Films that contain hafnium compared by mean nearest-neighbour distance and surface energy

For 11 films that contain hafnium, mean nearest-neighbour distance and surface energy were calculated with PET-MAD-S 1.6, using UPET. The results are collected below.

| crystal | crystal structure | film | mean nearest-neighbour distance (Å) | surface energy (J/m²) |
|---|---|---|---|---|
| Hf3S4(001) | C2/m | 5.6 Å | 2.56 | 0.574 |
| HfTa4C5(100) | C2/m | 4.6 Å | 2.05 | 3.971 |
| Hf4TiC5(100) | C2/m | 13.9 Å | 2.18 | 4.227 |
| HfTa2C3(001) | Immm | 19.2 Å | 2.21 | 3.873 |
| ZrHfCN(11-20) | P3m1 | 9.6 Å | 2.20 | 2.967 |
| HfTiN(010) | Cmmm | 11.2 Å | 2.13 | 2.725 |
| Rb2CaHfSe4(010) | C2/m | 10.1 Å | 2.82 | 0.481 |
| HfTiSi4(010) | Amm2 | 5.4 Å | 2.49 | 2.190 |
| HfTiW2O8(010) | Cmmm | 6.9 Å | 1.94 | 1.081 |
| HfGeO4(001) | P2/c | 7.4 Å | 1.90 | 1.246 |
| HfSiC2(11-20) | R3m | 4.9 Å | 1.91 | 1.870 |

The highest surface energy belongs to Hf4TiC5(100) with 4.227 J/m², the lowest surface energy to Rb2CaHfSe4(010) with 0.481 J/m². Compared crystal by crystal, mean nearest-neighbour distance and surface energy follow no recognizable pattern. A mean surface energy of 3.382 J/m² holds for the 5 crystals that contain carbon. The rest average 1.383 J/m².